## Table of maximum shift of a host atom and defect formation energy for point defects in crystals that contain zirconium

Below you find the maximum shift of a host atom and defect formation energy of 16 point defects in crystals that contain zirconium. None of these values were measured. They were calculated with PBE+D3(BJ) in GPAW 26.7.0.

```
crystal     crystal structure                                                                              defect  max. shift of a host atom (Å)  defect formation energy (eV)
ZrSnSe4                 P-3m1                                                   Li interstitial, cell of 25 atoms                            0.2                         −1.85
ZrTiAs2Br2               P2/m                                                   As interstitial, cell of 25 atoms                            0.3                          0.55
Zr2SeS3                  P3m1                                    Se-on-S antisite (site 1 of 3), cell of 24 atoms                            0.0                          0.56
ZrHfSe2S2               P-3m1                                                    H interstitial, cell of 25 atoms                            0.1                          0.62
ZrHfS4                  P-3m1                                                    S interstitial, cell of 37 atoms                            1.0                          1.20
ZrSeS                   P-6m2                                                         S vacancy, cell of 23 atoms                            1.1                          2.04
ZrNCl                    R-3m                                                   Zr interstitial, cell of 25 atoms                            0.1                          2.40
ZrTiSe2S2                P3m1  S vacancy (next to 3 Ti), −3% biaxial strain in the (0001) plane, cell of 23 atoms                            0.2                          3.26
ZrTi2S6                 P-3m1                                           S vacancy (site 1 of 3), cell of 35 atoms                            0.0                          3.44
ZrS2                CdI2 type                                                         S vacancy, cell of 26 atoms                            0.3                          3.49
ZrSnS4                  P-3m1                                          S vacancy (next to 3 Zr), cell of 23 atoms                            0.1                          3.92
ZrHf3Se3S5                 Pm                                           S vacancy (site 2 of 5), cell of 23 atoms                            0.1                          4.30
ZrTaS4                   P2/m                                                        Ta vacancy, cell of 23 atoms                            0.2                          4.75
ZrHfSe4                 P-3m1              Hf vacancy, +1.5% biaxial strain in the (0001) plane, cell of 23 atoms                            0.8                          5.96
ZrHf2Se6                P-3m1                                                        Zr vacancy, cell of 35 atoms                            0.1                          7.12
ZrHfSe3S                 P3m1                                                        Hf vacancy, cell of 23 atoms                            0.1                          7.16
```

Let us start with the defect formation energy. The Hf vacancy in ZrHfSe3S has the highest defect formation energy in the table, at 7.16 eV. The Li interstitial in ZrSnSe4 has the lowest, at −1.85 eV. Next, compare the defect formation energy with the maximum shift of a host atom. In this table, the two show no clear relation. The defect energies are for atoms exchanged with the pure elements. All of the defects are neutral.